Calculated outward shift of the neighbours, defect formation energy and maximum shift of a host atom of point defects in crystals that contain gallium

Using PET-OMat-S as implemented in UPET 0.3.1, we computed the outward shift of the neighbours, defect formation energy and maximum shift of a host atom of 12 point defects in crystals that contain gallium. The table below summarizes these values.

```
crystal	crystal structure	defect	mean outward shift of neighbours (Å)	defect formation energy (eV)	max. shift of a host atom (Å)
Ga2SbP	P-4m2	P-on-Ga antisite, cell of 32 atoms	0.02	1.7	0.199
AlGaIn2N4	P3m1	In-on-Ga antisite (site 2 of 2), cell of 48 atoms	0.16	0.9	0.165
AlGa2As3	Imm2	Al-on-Ga antisite, cell of 30 atoms	-0.01	-0.3	0.010
Al3GaSb2As2	Amm2	Sb-on-Al antisite (site 2 of 2), cell of 32 atoms	0.24	1.8	0.305
Sc5GaN6	P-6m2	Sc vacancy (site 2 of 3), cell of 35 atoms	0.09	9.4	0.230
Ga4InP5	R3m	Ga vacancy (site 2 of 4), cell of 29 atoms	-0.08	4.2	0.190
AlGa4P5	Imm2	Al-on-P antisite (next to 4 Ga), cell of 30 atoms	0.11	2.9	0.127
Al2Ga3Sb3As2	R3m	Sb-on-Al antisite (next to 4 Sb), cell of 30 atoms	0.26	1.7	0.280
Ga7Sb2As4P	R3m	Sb-on-As antisite (site 2 of 4), cell of 42 atoms	0.13	0.4	0.166
Li2AlGaTe4	I-4	Li-on-Ga antisite, cell of 32 atoms	0.08	1.1	0.096
Eu2Al3Ga	R-3m	Ga-on-Al antisite, cell of 24 atoms	0.02	-0.2	0.032
Al2Ga3P5	R3m	Al-on-Ga antisite (site 1 of 3), cell of 30 atoms	-0.01	-0.4	0.005
```

Crystals with a higher defect formation energy tend to have a larger maximum shift of a host atom as well. The trend does not hold for the Ga vacancy in Ga4InP5 and the Sb-on-Al antisite in Al2Ga3Sb3As2. Although the defect formation energy of the Ga vacancy in Ga4InP5, 4.2 eV, is higher than that of the Sb-on-Al antisite in Al2Ga3Sb3As2, 1.7 eV, its maximum shift of a host atom is smaller, at 0.190 Å against 0.280 Å.

All defects considered are neutral, with energies given for atoms exchanged with the pure elements.